Here are lattice parameter b and lattice parameter a of 10 crystals of space group P-1 that contain sulfur. Every number comes from a rev-vdW-DF2 calculation in VASP.

```
crystal         b (Å)  a (Å)
Hg4Se3S         7.829  7.812
Bi6Te3Se4S2     7.332  7.331
Bi4Sb2Te3Se4S2  7.266  7.249
Hf4TiSnS12      6.845  6.844
NbS3            6.746  4.971
NbS2Br2         6.565  6.559
Sn3Se2S4        6.486  6.486
PbSnS2          5.946  5.940
Ge4Se3S         5.830  5.828
PdPtSe2S2       5.707  5.602
```

Of all entries, Hg4Se3S has the largest lattice parameter a, at 7.812 Å. NbS3 has the smallest, at 4.971 Å. As a rule, lattice parameter a and lattice parameter b go up together here: a larger lattice parameter a mostly comes with a larger lattice parameter b. PbSnS2 goes against this: its lattice parameter a is larger than that of NbS3 (5.940 Å against 4.971 Å), yet its lattice parameter b is smaller (5.946 Å against 6.746 Å).

These results don't establish that all the crystals can be made. A few exist only on paper.